For 14 indium-doped crystals we calculated the gap between filled and empty levels and substitution energy with HSE06 in the unnamed plane-wave code, and the table collects the results.

| crystal | crystal structure | defect | gap between filled and empty levels (eV) | substitution energy (eV) |
|---|---|---|---|---|
| Al2Ru | Fddd | In-doped, cell of 48 atoms | 0.563 | 1.75 |
| Ba2ZnAsN | P2_1/m | In-doped, cell of 40 atoms | 0.000 | 1.10 |
| Ta2O5 | C2/c | In-doped, cell of 28 atoms | 1.942 | 9.38 |
| Cu2HgGeS4 | Pmn2_1 | In-doped, cell of 32 atoms | 0.000 | 0.37 |
| ZnCu2SiS4 | Pmn2_1 | In-doped, cell of 32 atoms | 0.552 | 1.81 |
| Bi2SeO2 | I4/mmm | In-doped, cell of 25 atoms | 1.401 | -0.28 |
| SiGe4SnN8 | I-4 | In-doped, cell of 28 atoms | 1.321 | 2.26 |
| BaLa2PdO5 | P4/mbm | In-doped, cell of 36 atoms | 1.813 | 1.35 |
| GaAgTe2 | I-42d | In-doped, cell of 32 atoms | 1.158 | -0.01 |
| GeSe2 | I-42d | In-doped, cell of 48 atoms | 0.000 | 0.70 |
| NbBr2O | – | In-doped, sheet, cell of 32 atoms | 1.108 | 2.97 |
| BN | wurtzite | In-doped, cell of 72 atoms | 6.317 | 10.19 |
| CaSc2O4 | Cmcm | In-doped, cell of 42 atoms | 0.000 | 5.82 |
| BaBBiS4 | P-1 | In-doped, cell of 42 atoms | 2.520 | 1.07 |

Sorting by substitution energy tells you little about the gap between filled and empty levels. The two don't follow each other in any obvious way in this set. Of all the crystals here, In-doped BN has the highest substitution energy, at 10.19 eV, and In-doped Bi2SeO2 has the lowest, at -0.28 eV. The defects are neutral, and their energies are for atoms exchanged with the pure elements.